Using MACE 0.3.16 with MACE-MPA-0, I obtained the defect formation energy, maximum shift of a host atom and outward shift of the neighbours of 12 point defects in crystals that contain niobium, listed in the table below.

```
crystal	crystal structure	defect	defect formation energy (eV)	max. shift of a host atom (Å)	mean outward shift of neighbours (Å)
TiNbN2	P-6m2	N vacancy, cell of 35 atoms	2.2	0.145	0.03
NbMoN2	P3m1	Mo-on-Nb antisite (site 2 of 2), cell of 32 atoms	1.3	0.056	-0.01
NaLiNb2O6	R3	O vacancy (4-fold site), cell of 39 atoms	4.3	0.252	0.13
TaNbP2	Imm2	Ta vacancy, cell of 35 atoms	2.8	0.078	-0.06
NbWS4	–	S vacancy (next to 2 Nb and 1 W), sheet, cell of 35 atoms	2.6	0.186	0.12
ScNbInC	P6_3mc	Nb-on-In antisite, cell of 32 atoms	1.2	0.044	-0.01
Cs3NbO8	I-42m	Cs vacancy (12-fold site), cell of 47 atoms	3.2	0.244	0.08
Nb3Te4	P6_3/m	Te-on-Nb antisite, cell of 28 atoms	3.2	0.285	0.13
TiTaNbC3	Cm	Nb vacancy, +0.75% biaxial strain in the (10-10) plane, cell of 23 atoms	5.4	0.053	0.04
HfNb3C4	R-3m	C vacancy (next to 6 Nb), cell of 31 atoms	0.2	0.080	0.07
Ti2NbAl5	Pmm2	Al vacancy (site 3 of 5), −3% biaxial strain in the (100) plane, cell of 31 atoms	1.5	0.073	-0.03
Ba2ZrNbO6	P4/mmm	Ba vacancy, cell of 29 atoms	2.4	0.143	0.08
```

In general, the maximum shift of a host atom is larger where the outward shift of the neighbours is larger, though not in every case. The tendency does not hold for the Nb vacancy in TiTaNbC3 and the Ta vacancy in TaNbP2. The outward shift of the neighbours of the Nb vacancy in TiTaNbC3 is larger (0.04 Å, against -0.06 Å for the Ta vacancy in TaNbP2). Its maximum shift of a host atom is smaller (0.053 Å, against 0.078 Å). Likewise, the C vacancy in HfNb3C4 does not follow the trend when compared with the N vacancy in TiNbN2. With an outward shift of the neighbours of 0.07 Å, the C vacancy in HfNb3C4 exceeds the 0.03 Å of the N vacancy in TiNbN2, while its maximum shift of a host atom (0.080 Å) is smaller than the 0.145 Å found for the N vacancy in TiNbN2. The 3 crystals that contain oxygen have a mean outward shift of the neighbours of 0.10 Å, compared with 0.03 Å for the others.